Here are 14 crystals that contain oxygen, and for each one we've got the effective hole mass, density, Debye temperature and static permittivity, computed with PBEsol using VASP 6.6.1.

<table>
<tr><th>crystal</th><th>hole mass (mₑ)</th><th>density (g/cm³)</th><th>elastic Debye temperature (K)</th><th>static relative permittivity</th></tr>
<tr><td>LiPbBO4 (I-4)</td><td>2.6</td><td>5.9</td><td>351</td><td>11.2</td></tr>
<tr><td>Sc2GaInO6 (P-3m1)</td><td>0.7</td><td>5.0</td><td>432</td><td>26.0</td></tr>
<tr><td>Y2Hf2O7 (C2/m)</td><td>1.6</td><td>6.1</td><td>297</td><td>9.9</td></tr>
<tr><td>HfTiO4 (I4_1md)</td><td>2.2</td><td>7.1</td><td>570</td><td>141.4</td></tr>
<tr><td>HfSnO4 (Cmmm)</td><td>1.7</td><td>8.1</td><td>498</td><td>17.0</td></tr>
<tr><td>KBrO3 (R3m)</td><td>1.3</td><td>3.3</td><td>270</td><td>7.0</td></tr>
<tr><td>Sr3LiAsO6 (R-3c)</td><td>2.0</td><td>5.1</td><td>481</td><td>13.3</td></tr>
<tr><td>Cs2IBrO6 (Cm)</td><td>1.2</td><td>4.8</td><td>199</td><td>6.7</td></tr>
<tr><td>HfO2 (Pca2_1)</td><td>1.9</td><td>10.7</td><td>499</td><td>21.4</td></tr>
<tr><td>Li4SnO4 (Cmcm)</td><td>1.5</td><td>3.7</td><td>510</td><td>7.5</td></tr>
<tr><td>YTaO4 (I4_1/amd)</td><td>4.8</td><td>6.4</td><td>355</td><td>12.3</td></tr>
<tr><td>Ba2NbAlO6 (Fm-3m)</td><td>1.1</td><td>6.5</td><td>570</td><td>25.6</td></tr>
<tr><td>Si2GeSnO8 (Immm)</td><td>1.3</td><td>5.6</td><td>789</td><td>14.2</td></tr>
<tr><td>K2BaMgP2O8 (P-3m1)</td><td>2.4</td><td>3.9</td><td>498</td><td>14.6</td></tr>
</table>

Of all the crystals listed, HfTiO4 comes out with the highest static permittivity, 141.4, while Cs2IBrO6 has the lowest, 6.7. In most cases, a crystal with a higher static permittivity also has a higher Debye temperature. One exception is Sc2GaInO6 against Li4SnO4: Sc2GaInO6 has the higher static permittivity (26.0 versus 7.5), but its Debye temperature is lower, 432 K versus 510 K. Of the crystals listed, 4 contain hafnium. Their static permittivity averages 47.4, against 13.8 for the remaining ones.